For 9 crystals of the CsCl type I computed the bulk modulus and Young's modulus using PBE as implemented in SIESTA 5.4.2. The values are collected below. The mean atomic mass is not a result of the calculations. It follows directly from the formula.

```
crystal  bulk modulus (GPa)  Young's modulus (GPa)  mean atomic mass (u)
LiAu                  69.44                     70                 102.0
MgSc                  49.55                     75                  34.6
LuAu                 106.31                    116                 186.0
ScCu                  97.14                    119                  54.3
AlRh                 193.74                    242                  64.9
HfRu                 201.68                    249                 139.8
AlIr                 237.33                    251                 109.6
AlCo                 178.53                    272                  43.0
RuSi                 243.62                    273                  64.6
```

- Crystals with a higher bulk modulus mostly have a higher Young's modulus as well, though not without exceptions.
- An exception I find is HfRu, whose bulk modulus (201.68 GPa) is higher than that of AlCo (178.53 GPa) while its Young's modulus (249 GPa) is lower than that of AlCo (272 GPa).
- The series AlCo 178.53 GPa, AlRh 193.74 GPa, AlIr 237.33 GPa shows the bulk modulus rising with each heavier element of the group.
- The highest bulk modulus here belongs to RuSi, at 243.62 GPa. At the other end is MgSc, with 49.55 GPa.
- I get a mean bulk modulus of 203.20 GPa for the 3 crystals that contain aluminium and 127.96 GPa for the remaining ones.